Crystals of space group P-3m1 that contain tellurium compared by density and lattice parameter a

These 12 crystals of space group P-3m1 that contain tellurium are listed with their density and lattice parameter a, which we calculated with LDA in SIESTA 5.4.2. The mean atomic mass column comes from the formula alone, not from the calculations.

```
crystal      density (g/cm³)  mean atomic mass (u)  a (Å)
Mg2Sc2Te2S3             3.66                    54   3.96
BTe                     5.62                    69   3.56
Ge3Te2Se                6.21                    92   4.12
Al2Ge2Te5               5.91                    93   4.05
Sc4GeTe7                5.75                    95   4.06
Ga2Ge2Te5               6.57                   103   4.07
Ga4GeTe7                6.71                   104   4.07
In2Ge2Te5               6.66                   113   4.21
Ga2Sn2Te5               6.71                   113   4.16
GaAuTeSe                8.16                   118   3.70
PdReTe4                 9.14                   134   3.88
Bi2SbTe3                8.11                   154   4.72
```

The highest density belongs to PdReTe4, at 9.14 g/cm³, and the lowest density to Mg2Sc2Te2S3, at 3.66 g/cm³. On the whole, the crystals with a higher mean atomic mass are also the ones with a higher density. Sc4GeTe7 breaks this: its mean atomic mass is higher than that of Ge3Te2Se, 95 u against 92 u, yet its density is lower, 5.75 g/cm³ against 6.21 g/cm³. Compared with Ge3Te2Se, Sc4GeTe7 has heavier atoms but a lower density. Each atom in Sc4GeTe7 takes up 27.59 Å³, against 24.59 Å³ in Ge3Te2Se. With density equal to mean atomic mass over volume per atom, the larger volume explains the result. The series Al2Ge2Te5 5.91 g/cm³, Ga2Ge2Te5 6.57 g/cm³, In2Ge2Te5 6.66 g/cm³ shows the density rising at each step down the group.